None of the values below were measured. The mean nearest-neighbour distance, surface energy and work function of these 7 films with (001) faces were calculated with r2SCAN in the unnamed code.

| crystal | crystal structure | film | mean nearest-neighbour distance (Å) | surface energy (J/m²) | work function (eV) |
|---|---|---|---|---|---|
| AuO(001) | C2/c | 7.7 Å | 1.985 | 1.210 | 5.9 |
| IrO2(001) | Pa-3 | 9.7 Å | 1.950 | 2.127 | 5.5 |
| Cu3Sn(001) | Pmmn | 9.6 Å | 2.571 | 0.873 | 4.4 |
| TiCu(001) | P4/nmm | 11.8 Å | 2.569 | 2.708 | 4.3 |
| W(001) | bcc | 8.0 Å | 2.667 | 4.430 | 4.1 |
| YGe3(001) | Cmcm | 9.7 Å | 2.600 | 1.034 | 4.1 |
| NbC(001) | rock salt | 17.9 Å | 2.200 | 1.511 | 3.6 |

Whatever connection there may be between work function and surface energy, it does not show up in these numbers. W(001) tops the list for surface energy with 4.430 J/m², while Cu3Sn(001) comes last with 0.873 J/m².